### Computed values of substitution energy, distance to the site's neighbours and change in volume per atom for point defects in crystals that contain aluminium

The table lists the substitution energy, distance to the site's neighbours and change in volume per atom of 7 point defects in crystals that contain aluminium, calculated with PBE in VASP.

| crystal | crystal structure | defect | substitution energy (eV) | mean distance to neighbours (Å) | change in volume (%) |
|---|---|---|---|---|---|
| AlIn5P6 | P-4m2 | O-doped, cell of 24 atoms | -0.94 | 2.31 | -2.998 |
| AlSb | zinc blende | P-doped, cell of 32 atoms | -0.57 | 2.45 | -2.299 |
| Mn4Al11 | P-1 | Mo-doped, cell of 30 atoms | 0.26 | 2.68 | 2.225 |
| Al2GaP3 | Cm | Ge-doped, cell of 24 atoms | 1.81 | 2.44 | 0.592 |
| GaAlN2 | R3m | Zn-doped, cell of 28 atoms | 2.45 | 2.02 | 0.339 |
| AlBN2 | P3m1 | Mg-doped, cell of 36 atoms | 3.47 | 1.94 | 1.108 |
| AlGa3O6 | Cm | S-doped, cell of 30 atoms | 4.14 | 2.19 | 4.099 |

The substitution energy ranges from -0.94 eV for O-doped AlIn5P6 to 4.14 eV for S-doped AlGa3O6. Crystals with a higher substitution energy tend to have a larger change in volume per atom as well, though not without exception. Zn-doped GaAlN2 and Mo-doped Mn4Al11 depart from this pattern. The substitution energy is higher for Zn-doped GaAlN2 (2.45 eV) than for Mo-doped Mn4Al11 (0.26 eV), yet the change in volume per atom of Zn-doped GaAlN2, at 0.339 %, is smaller than the 2.225 % found for Mo-doped Mn4Al11.